Below are 11 crystals of three elements. The columns give their minimum direct gaps. These values come from optB88-vdW calculations in Quantum ESPRESSO 7.5. Before these calculations, the structures had been relaxed with r2SCAN+D3(BJ). Unlike the other values, the mean atomic mass is not computed. It comes from the formula alone.

| crystal | structure | mean atomic mass (u) | minimum direct gap (eV) |
|---|---|---|---|
| CaMg2Cl6 | C2/m | 33.49 | 5.049 |
| HfSnS4 | P-3m1 | 70.91 | 1.652 |
| MoSeS | R3m | 68.99 | 1.573 |
| CdSnO2 | P4/nmm | 65.78 | 1.282 |
| ZrSeS | P6_3mc | 67.42 | 1.209 |
| Zr3Se2S4 | P-1 | 62.21 | 1.164 |
| SnSeS | P6_3mc | 76.58 | 0.998 |
| ScSbTe3 | P3m1 | 109.90 | 0.933 |
| ScInTe3 | P3m1 | 108.52 | 0.540 |
| Sb2Te2S | Cm | 106.16 | 0.540 |
| Bi2Te2S | R-3m | 141.04 | 0.353 |

Crystals with a higher mean atomic mass mostly have a smaller minimum direct gap. This is a tendency, not a strict rule. Compare HfSnS4 with Zr3Se2S4. The mean atomic mass is higher for HfSnS4, at 70.91 u against 62.21 u. The minimum direct gap of HfSnS4, 1.652 eV, is nevertheless larger than that of Zr3Se2S4, 1.164 eV. The 4 crystals that contain tellurium have a mean minimum direct gap of 0.592 eV. The remaining crystals average 1.847 eV.